This entry holds the band gaps of 11 crystals of two elements, as calculated with HLE16 in VASP. The crystal structures had been relaxed with r2SCAN before these calculations. The mean atomic mass is fixed by the formula and is not an output of the calculations.

```
crystal             band gap (eV)  mean atomic mass (u)
InSb (zinc blende)           0.00                 118.3
BaSe3 (C2/m)                 0.00                  93.6
Al2Ru (Fddd)                 0.00                  51.7
GaSb (zinc blende)           0.00                  95.7
Ta2S5 (C2/c)                 0.56                  74.6
InN (wurtzite)               0.62                  64.4
HfS2 (Fd-3m)                 1.12                  80.9
SiC (zinc blende)            2.10                  20.0
SiC (P6_3mc)                 2.93                  20.0
MgS (NiAs type)              4.26                  28.2
AlN (wurtzite)               4.89                  20.5
```

In most pairs of crystals, the one with the larger band gap has the lower mean atomic mass. The tendency does not hold for HfS2 and Al2Ru. Although HfS2 has the larger band gap, 1.12 eV compared with 0.00 eV, its mean atomic mass of 80.9 u is higher than the 51.7 u of Al2Ru.